# Films with (100) faces that contain oxygen: surface energy and mean nearest-neighbour distance

The table below lists the surface energy and mean nearest-neighbour distance of 9 films with (100) faces that contain oxygen, all calculated with MACE-MPA-0 in MACE.

```json
[
  {"crystal": "MoO2(100)", "crystal structure": "P4_2/mnm", "film": "11.7 Å", "surface energy (J/m²)": 1.125, "mean nearest-neighbour distance (Å)": 2.0004},
  {"crystal": "NbRuO4(100)", "crystal structure": "Cmmm", "film": "13.0 Å", "surface energy (J/m²)": 0.886, "mean nearest-neighbour distance (Å)": 1.9870},
  {"crystal": "VO2(100)", "crystal structure": "P4_2/mnm", "film": "6.9 Å", "surface energy (J/m²)": 0.827, "mean nearest-neighbour distance (Å)": 1.8596},
  {"crystal": "SrBiIO2(100)", "crystal structure": "Cmcm", "film": "11.7 Å", "surface energy (J/m²)": 0.806, "mean nearest-neighbour distance (Å)": 2.4829},
  {"crystal": "Sr2Cu3O5(100)", "crystal structure": "Cmmm", "film": "7.8 Å", "surface energy (J/m²)": 0.753, "mean nearest-neighbour distance (Å)": 2.0136},
  {"crystal": "MgZnO2(100)", "crystal structure": "C2/m", "film": "19.3 Å", "surface energy (J/m²)": 0.699, "mean nearest-neighbour distance (Å)": 2.1282},
  {"crystal": "LiInO2(100)", "crystal structure": "I4_1/amd", "film": "4.3 Å", "surface energy (J/m²)": 0.677, "mean nearest-neighbour distance (Å)": 2.1470},
  {"crystal": "Na3BiO4(100)", "crystal structure": "I-42m", "film": "7.9 Å", "surface energy (J/m²)": 0.659, "mean nearest-neighbour distance (Å)": 2.1237},
  {"crystal": "ZrTiO4(100)", "crystal structure": "I-4m2", "film": "7.8 Å", "surface energy (J/m²)": 0.538, "mean nearest-neighbour distance (Å)": 1.9320}
]
```

We find no obvious pattern linking the mean nearest-neighbour distance to the surface energy across the table. With a mean nearest-neighbour distance of 2.0004 Å against 1.9870 Å, MoO2(100) and NbRuO4(100) look alike, yet their surface energies differ clearly: 1.125 J/m² for MoO2(100), 0.886 J/m² for NbRuO4(100). Between ZrTiO4(100), at 0.538 J/m², and MoO2(100), at 1.125 J/m², lie the surface energies of all the other crystals.